Calculated electron affinity, ionisation energy, surface energy and band gap of films that contain indium

Listed: electron affinity, ionisation energy, surface energy and band gap of 10 films that contain indium. All values were calculated with r2SCAN in GPAW.

```
crystal	crystal structure	film	electron affinity (eV)	ionisation energy (eV)	surface energy (J/m²)	band gap (eV)
AlInTl2Se4(100)	I-42m	4.0 Å	4.496	5.86	0.2	1.4
GaIn2Sb3(100)	Imm2	6.8 Å	4.400	4.81	0.5	0.4
In3AsPN(010)	Cm	6.1 Å	4.291	5.25	0.7	1.0
InCuTe2(110)	I-42d	4.5 Å	3.738	4.94	0.3	1.2
InSb(110)	zinc blende	4.7 Å	3.712	5.01	0.4	1.3
GaInAs2(11-20)	P3m1	4.1 Å	3.648	5.67	0.5	2.0
AlInSbP(11-20)	R3m	4.3 Å	3.592	5.55	0.5	2.0
In2SbAs(11-20)	P3m1	4.4 Å	3.560	5.36	0.4	1.8
InI(001)	Cmcm	7.0 Å	3.284	5.47	0.2	2.2
InCl(001)	Cmcm	6.8 Å	3.100	5.39	0.2	2.3
```

Electron affinity: maximum for AlInTl2Se4(100) (4.496 eV), minimum for InCl(001) (3.100 eV). A larger electron affinity tends to go with a smaller band gap, though not in every case. Against the tendency, the band gap of AlInTl2Se4(100) is larger than that of In3AsPN(010) (1.4 eV against 1.0 eV), although AlInTl2Se4(100) has the larger electron affinity (4.496 eV against 4.291 eV).